This table holds calculated values for 8 crystals that contain titanium. It gives their longitudinal speed of sound, Poisson's ratio and bulk modulus. SevenNet-l3i5 in SevenNet 0.13.0 was used.

```
crystal    structure  longitudinal speed of sound (km/s)  Poisson's ratio  bulk modulus (GPa)
ZrTi3Si4      Pmc2_1                                 7.5             0.27              147.77
HfTiCd2O6         R3                                 5.7             0.32              155.23
Ti6VSiC4       P-6m2                                 7.8             0.30              175.21
TiNbMo2         P2/m                                 5.1             0.42              177.83
NaTi2BiO6     P4/mmm                                 6.9             0.32              180.98
Hf2TiRuO8         P2                                 5.9             0.35              185.42
Ti2MnCo       P4/mmm                                 6.5             0.38              207.17
TiTaC2        P4/mmm                                 7.5             0.23              291.67
```

The longitudinal speed of sound and the Poisson's ratio tend to move in opposite directions. A higher longitudinal speed of sound mostly goes with a lower Poisson's ratio. One exception is Ti2MnCo. It has a higher longitudinal speed of sound than HfTiCd2O6 (6.5 km/s against 5.7 km/s), but a higher Poisson's ratio (0.38 against 0.32).